# Silicon-doped crystals: substitution energy, maximum gap near the Fermi level and distance to the site's neighbours

We calculated the substitution energy, maximum gap near the Fermi level and distance to the site's neighbours of 17 silicon-doped crystals. The method was PBEsol, and the program was the unnamed code.

| crystal | crystal structure | defect | substitution energy (eV) | max. gap near the Fermi level (eV) | mean distance to neighbours (Å) |
|---|---|---|---|---|---|
| Y2CN2O2 | P6_3/mmc | Si-doped, cell of 42 atoms | 1.8 | 2.0 | 1.581 |
| AlPO4 | I-4 | Si-doped, cell of 30 atoms | 4.4 | 5.5 | 1.637 |
| MgAlInO4 | R3m | Si-doped, cell of 28 atoms | 2.4 | 2.4 | 1.769 |
| GaAl3N4 | Pm | Si-doped, cell of 32 atoms | 2.6 | 3.4 | 1.787 |
| Al3InO6 | R3 | Si-doped, cell of 40 atoms | 2.9 | 3.3 | 1.816 |
| Al2GaInO6 | Cm | Si-doped, cell of 40 atoms | -1.3 | 2.7 | 1.833 |
| GaIn3O6 | R3 | Si-doped, cell of 40 atoms | -1.8 | 1.2 | 1.859 |
| Ba2SnO4 | I4/mmm | Si-doped, cell of 35 atoms | -2.3 | 2.6 | 1.860 |
| GeS2 | Fdd2 | Si-doped, cell of 36 atoms | -1.0 | 2.3 | 2.145 |
| SnS2 | Fd-3m | Si-doped, cell of 24 atoms | -0.3 | 0.8 | 2.342 |
| Al5As2P3 | I-4m2 | Si-doped, cell of 50 atoms | 1.5 | 1.3 | 2.370 |
| AlGa4InAs2P4 | Cm | Si-doped, cell of 36 atoms | 1.7 | 1.1 | 2.392 |
| BeSnAs2 | I-42d | Si-doped, cell of 32 atoms | 0.0 | 0.6 | 2.406 |
| TaNbAl2N4O2 | P1 | Si-doped, cell of 30 atoms | 5.1 | 0.6 | 2.477 |
| CdS | zinc blende | Si-doped, cell of 32 atoms | 2.2 | 0.7 | 2.482 |
| Mg2InAgTe4 | I-42m | Si-doped, cell of 32 atoms | 1.6 | 0.8 | 2.664 |
| Ca2NCl | R-3m | Si-doped, cell of 28 atoms | 4.1 | 1.0 | 2.737 |

Of all crystals listed, Si-doped Ca2NCl has the largest distance to the site's neighbours (2.737 Å). Si-doped Y2CN2O2 has the smallest distance to the site's neighbours (1.581 Å). Maximum gap near the Fermi level and distance to the site's neighbours tend to move in opposite directions. Where the maximum gap near the Fermi level is larger, the distance to the site's neighbours is usually smaller. Si-doped Al3InO6 and Si-doped Y2CN2O2 run against this trend. Si-doped Al3InO6 has the larger maximum gap near the Fermi level (3.3 eV against 2.0 eV). Yet its distance to the site's neighbours is larger, at 1.816 Å against 1.581 Å. The defect energies refer to neutral defects. Atoms are taken from or given to the pure elements.